### Volume per atom, density and density of states at the Fermi level of crystals of space group R-3m

Using GPAW 26.7.0 at the PBE level, we obtained the volume per atom, density and density of states at the Fermi level of 7 crystals of space group R-3m, as listed below. From the formula alone, the mean atomic mass is fixed, so it is not a computed result.

\begin{tabular}{lrrrr}
\hline
crystal & volume per atom (Å³) & mean atomic mass (u) & density (g/cm³) & DOS at the Fermi level (states/eV per atom) \\
\hline
GeSn & 30.224 & 95.7 & 5.256 & 0.17 \\
InPb & 29.683 & 161.0 & 9.007 & 0.47 \\
ZrNbC2 & 12.025 & 52.0 & 7.186 & 0.33 \\
TiMo & 16.296 & 71.9 & 7.327 & 1.33 \\
TlPb & 31.215 & 205.8 & 10.947 & 0.48 \\
MgPb & 26.714 & 115.8 & 7.195 & 0.32 \\
NiAg & 14.315 & 83.3 & 9.660 & 1.04 \\
\hline
\end{tabular}

There is a clear tendency for the density of states at the Fermi level to be higher in crystals whose density is higher. For TlPb and TiMo, the trend does not hold: the density is 10.947 g/cm³ for TlPb and 7.327 g/cm³ for TiMo, whereas the density of states at the Fermi level is 0.48 states/eV per atom and 1.33 states/eV per atom, respectively, so the density of states at the Fermi level of TlPb is lower. Of all entries, TiMo has the highest density of states at the Fermi level (1.33 states/eV per atom) and GeSn the lowest (0.17 states/eV per atom). For ZrNbC2 and TiMo, the density is nearly identical (7.186 g/cm³, 7.327 g/cm³), while the density of states at the Fermi level differs clearly (0.33 states/eV per atom, 1.33 states/eV per atom).